## Crystals of two elements: density, formation energy and volume per atom

Below are density, formation energy and volume per atom for 9 crystals of two elements, as obtained from calculations with PET-OMat-S in UPET. The mean atomic mass follows directly from the composition and is not a calculation result.

| crystal | structure | density (g/cm³) | mean atomic mass (u) | formation energy (eV/atom) | volume per atom (Å³) |
|---|---|---|---|---|---|
| Cu7Pd | Fm-3m | 9.275 | 68.9 | −0.05 | 12.34 |
| CuRu3 | P-6m2 | 11.256 | 91.7 | 0.12 | 13.53 |
| CaAu5 | F-43m | 14.062 | 170.8 | −0.43 | 20.17 |
| Ge5C3 | Cm | 5.586 | 49.9 | 0.60 | 14.83 |
| Ge3Pb | P3m1 | 6.165 | 106.3 | 0.19 | 28.62 |
| Al3Ag | P-6m2 | 4.674 | 47.2 | −0.01 | 16.77 |
| SrSe | rock salt | 4.415 | 83.3 | −2.06 | 31.32 |
| NiPt | P3m1 | 15.611 | 126.9 | −0.02 | 13.50 |
| FePd3 | C2/m | 11.097 | 93.8 | −0.08 | 14.03 |

Crystals with a higher density tend to have a higher mean atomic mass as well. CuRu3 and Ge3Pb do not follow this tendency. CuRu3 has the higher density (11.256 g/cm³ against 6.165 g/cm³), but its mean atomic mass is lower (91.7 u against 106.3 u). Its heavier atoms would make Ge3Pb denser than CuRu3 if both packed equally tightly. They do not: the volume per atom of Ge3Pb is 28.62 Å³, that of CuRu3 13.53 Å³, and this is what makes Ge3Pb the less dense crystal. Likewise, Ge5C3 has a higher density than SrSe (5.586 g/cm³ against 4.415 g/cm³) and yet a mean atomic mass that is lower (49.9 u against 83.3 u). Comparing SrSe and Ge5C3: SrSe has the heavier atoms but also the larger volume per atom (31.32 Å³ against 14.83 Å³). Since density is mean atomic mass divided by volume per atom, the volume difference decides, and SrSe is less dense. Of all entries, NiPt shows the highest density (15.611 g/cm³) and SrSe the lowest (4.415 g/cm³).